### Outward shift of the neighbours and density of states near the Fermi level of point defects in crystals that contain indium

The table below lists the outward shift of the neighbours and density of states near the Fermi level of 10 point defects in crystals that contain indium, all calculated with PBEsol in the unnamed plane-wave code.

\begin{tabular}{lrrrr}
\hline
crystal & crystal structure & defect & mean outward shift of neighbours (Å) & DOS within 0.4 eV of the Fermi level (states/eV per atom) \\
\hline
Nb15In & Pm-3m & In-on-Nb antisite (site 3 of 4), cell of 32 atoms & 0.08 & 1.06 \\
Y2InCu & P4/mmm & Cu vacancy, cell of 31 atoms & 0.03 & 0.88 \\
InFe3O6 & R3 & Fe vacancy (site 1 of 3), cell of 39 atoms & 0.13 & 0.67 \\
LuInPd & P-62m & Pd-on-Lu antisite, cell of 27 atoms & -0.08 & 0.56 \\
In5Sn & R32 & In vacancy (next to 10 In and 2 Sn), +2\% biaxial strain in the (0001) plane, cell of 23 atoms & -0.05 & 0.52 \\
LaInCu2 & Heusler & La vacancy, cell of 31 atoms & -0.77 & 0.52 \\
InSnPBr & R3m & Sn-on-P antisite, cell of 28 atoms & 0.16 & 0.37 \\
In4As2PN & R3m & In vacancy (next to 1 N), cell of 31 atoms & 0.21 & 0.28 \\
AlInSbN & P3m1 & In-on-Sb antisite, cell of 36 atoms & 0.00 & 0.23 \\
In4BSb3As2 & R3m & Sb vacancy (next to 4 In), cell of 29 atoms & -0.55 & 0.21 \\
\hline
\end{tabular}

There is no obvious trend linking density of states near the Fermi level to outward shift of the neighbours among these crystals. The La vacancy in LaInCu2 has the smallest outward shift of the neighbours in the set, -0.77 Å, while that of the In vacancy in In4As2PN is the largest, at 0.21 Å.